### Volume per atom and formation energy across crystals of three elements

We calculate the volume per atom and formation energy of 15 crystals of three elements with PBE+D3(BJ), using GPAW, and collect the results in the table below.

| crystal | structure | volume per atom (Å³) | formation energy (eV/atom) |
|---|---|---|---|
| In3As2P | I-4m2 | 27.414 | -0.19 |
| Ti3TaTe8 | P-3m1 | 25.006 | -0.61 |
| Al2SbP | P3m1 | 24.327 | -0.25 |
| Mo4Te7Se | Pm | 23.596 | -0.28 |
| Ga2SeS | Cm | 23.187 | -0.64 |
| MoSnSe4 | P-3m1 | 22.011 | -0.30 |
| Be2PI | R3m | 19.818 | -0.27 |
| ReW3Se8 | P-6m2 | 19.683 | -0.44 |
| FeSbS4 | Cm | 19.078 | -0.27 |
| TaPtS4 | P2/m | 19.075 | -0.68 |
| W4Se5S3 | P3m1 | 18.881 | -0.70 |
| As2Se2O | P4/nmm | 18.494 | -0.28 |
| W2SeS3 | P2_1/m | 18.044 | -0.86 |
| NbMoS4 | P-6m2 | 17.912 | -1.09 |
| TiMoS4 | P-3m1 | 17.737 | -1.13 |

With -0.19 eV/atom, In3As2P tops the table in formation energy, and TiMoS4 comes last with -1.13 eV/atom. In most cases, the crystal with the larger volume per atom also has the higher formation energy. Compared with FeSbS4, Ti3TaTe8 has a larger volume per atom (25.006 Å³ against 19.078 Å³) but a lower formation energy (-0.61 eV/atom against -0.27 eV/atom), contrary to the trend. The 7 crystals that contain sulfur have a mean formation energy of -0.77 eV/atom, and the others one of -0.33 eV/atom. Although the volume per atom of FeSbS4 (19.078 Å³) is close to that of W4Se5S3 (18.881 Å³), the two differ clearly in formation energy, with -0.27 eV/atom and -0.70 eV/atom.